# Calculated maximum atomic spin moment, surface energy and work function of films with (110) faces

Calculated maximum atomic spin moment, surface energy and work function are given for 7 films with (110) faces, using PBEsol as implemented in VASP.

```
crystal,crystal structure,film,max. spin moment of an atom (μB),surface energy (J/m²),work function (eV)
CoRu(110),P4/mmm,10.8 Å,0.8,3.20,5.008
Fe4Co(110),I4/m,13.3 Å,2.9,2.99,4.172
Co2Rh2Ru(110),I4/mmm,5.6 Å,1.8,2.93,4.984
Co(110),fcc,6.1 Å,1.8,2.88,4.614
CoPd(110),Pmmm,8.5 Å,1.9,1.86,5.085
Mn2CoAu(110),P4/mmm,4.2 Å,3.6,1.84,4.626
GdS(110),rock salt,3.9 Å,6.8,1.23,2.897
```

Where the maximum atomic spin moment is larger, the surface energy is usually lower. This does not hold for Fe4Co(110) and Co(110): Fe4Co(110) has the larger maximum atomic spin moment (2.9 μB against 1.8 μB), but its surface energy is higher (2.99 J/m² against 2.88 J/m²). Across the set, maximum atomic spin moment spans 0.8 μB (CoRu(110)) to 6.8 μB (GdS(110)).